Maximum gap near the Fermi level and maximum atomic spin moment of point defects in crystals that contain nitrogen

This page collects 11 point defects in crystals that contain nitrogen together with their maximum gap near the Fermi level and maximum atomic spin moment, which we calculated with WC using GPAW. The crystal structures used here had been relaxed beforehand with PBEsol.

| crystal | crystal structure | defect | max. gap near the Fermi level (eV) | max. spin moment of an atom (μB) |
|---|---|---|---|---|
| Ge3N4 | P6_3/m | Ge vacancy, cell of 27 atoms | 1.330 | 0.387 |
| AlN | wurtzite | Al vacancy, −0.5% biaxial strain in the (0001) plane, cell of 35 atoms | 3.265 | 0.221 |
| ZnCdC4S4N4 | I-4 | N-on-S antisite, cell of 28 atoms | 2.985 | 0.193 |
| Si3Ge3N8 | R3 | O-doped, cell of 28 atoms | 1.511 | 0.190 |
| Si2GeN4 | Cc | N interstitial, cell of 29 atoms | 1.230 | 0.169 |
| LiH2N | I-4 | Li vacancy (13-fold site), cell of 31 atoms | 2.664 | 0.160 |
| BN | wurtzite | H interstitial, cell of 37 atoms | 3.098 | 0.151 |
| GaAlN2 | P3m1 | Ga interstitial, cell of 37 atoms | 1.318 | 0.136 |
| YScGa4N6 | Cm | 25% Zn | 2.320 | 0.108 |
| Si3N4 | I-43d | N vacancy, cell of 27 atoms | 1.870 | 0.099 |
| MgSiN2 | I-42d | 25% Al | 3.296 | 0.076 |

Looking at the maximum atomic spin moment, the values span from 0.076 μB for MgSiN2 with 25% Al to 0.387 μB for the Ge vacancy in Ge3N4. The maximum gap near the Fermi level does not follow the maximum atomic spin moment in any recognisable pattern across this set. A similar maximum atomic spin moment does not guarantee a similar maximum gap near the Fermi level, as the N-on-S antisite in ZnCdC4S4N4 and O-doped Si3Ge3N8 show. Their maximum atomic spin moment values are 0.193 μB and 0.190 μB, but their maximum gap near the Fermi level values are 2.985 eV and 1.511 eV. Taken as a group, the 3 crystals that contain germanium have a mean maximum atomic spin moment of 0.249 μB, the others one of 0.143 μB.